# Crystals that contain tungsten: elastic constant C12, elastic constant C13 and maximum zone-centre phonon frequency without LO shift

UPET 0.3.1 calculations with PET-MAD-S 1.6 give the elastic constant C12, elastic constant C13 and maximum zone-centre phonon frequency without LO shift of the 14 crystals that contain tungsten listed here. Mean atomic masses are taken from the formulas rather than computed.

| crystal | structure | C12 (GPa) | C13 (GPa) | mean atomic mass (u) | max. phonon at Γ, no LO shift (cm⁻¹) |
|---|---|---|---|---|---|
| RuWC | R3m | 217.04 | 257 | 99 | 560 |
| HfWN2 | P-6 | 204.67 | 162 | 98 | 716 |
| HfNb2WN4 | P-6m2 | 198.66 | 118 | 76 | 667 |
| TaWMo2N4 | P3m1 | 183.43 | 208 | 77 | 762 |
| AlGaWO6 | P-42_1m | 179.41 | 145 | 42 | 869 |
| ZrTa4W3C8 | R3m | 176.24 | 196 | 91 | 671 |
| WSiAs | P4/nmm | 153.86 | 109 | 96 | 480 |
| WMoO6 | P4/nmm | 146.81 | 60 | 47 | 1023 |
| TiVWC | R3m | 136.14 | 135 | 74 | 680 |
| W2MoN3 | R3 | 133.24 | 264 | 84 | 720 |
| Li2WGeO6 | P4/m | 110.24 | 72 | 37 | 887 |
| NbWO4 | I-4m2 | 102.14 | 32 | 57 | 612 |
| Al10WMo | P312 | 79.42 | 62 | 46 | 405 |
| Li2HfWSe6 | R3 | 25.47 | 31 | 85 | 310 |

Among these crystals, W2MoN3 shows the highest elastic constant C13 and Li2HfWSe6 the lowest, with 264 GPa and 31 GPa. Elastic constant C12 and elastic constant C13 tend to increase together across the table. HfNb2WN4 and W2MoN3 run against this trend. The elastic constant C12 of HfNb2WN4 is higher (198.66 GPa against 133.24 GPa), but its elastic constant C13 is lower (118 GPa against 264 GPa). Averaged over the 3 crystals that contain carbon, the elastic constant C13 is 196 GPa. The remaining crystals average 115 GPa.